**Computed minimum direct gaps for crystals that contain oxygen**

The minimum direct gaps of 8 crystals that contain oxygen were calculated with HSEsol in VASP 6.6.1, and the results are collected in the following table. The crystal structures used here had previously been relaxed with PBE. The mean atomic mass listed in the table is obtained from the formula and does not depend on the calculations.

```
crystal           mean atomic mass (u)  minimum direct gap (eV)
InAg7O4 (P2/m)                   77.83                      1.8
SnO2 (P3_121)                    50.24                      3.3
Ti2SnPb3O9 (Cm)                  65.34                      3.3
CeO2 (fluorite)                  57.37                      3.6
La2HfPbO6 (R-3)                  75.95                      3.7
HfTiO4 (P-42_1m)                 48.39                      3.9
BaSrTi2O6 (Pm)                   41.67                      4.0
BaTiO3 (R3m)                     46.64                      4.5
```

No crystal in the table exceeds the minimum direct gap of BaTiO3 (4.5 eV), and none falls below that of InAg7O4 (1.8 eV). Mean atomic mass and minimum direct gap are negatively correlated in this set: crystals whose mean atomic mass is higher mostly have a smaller minimum direct gap. The trend does not hold for La2HfPbO6 and SnO2. Although the mean atomic mass of La2HfPbO6, 75.95 u, is higher than that of SnO2, 50.24 u, the minimum direct gap of La2HfPbO6 (3.7 eV) is larger than that of SnO2 (3.3 eV). Separating the 4 crystals that contain titanium from the others gives mean minimum direct gaps of 3.9 eV and 3.1 eV, respectively.

Calculations of this kind do not show whether all of these crystals can be made, and some of them exist only on paper.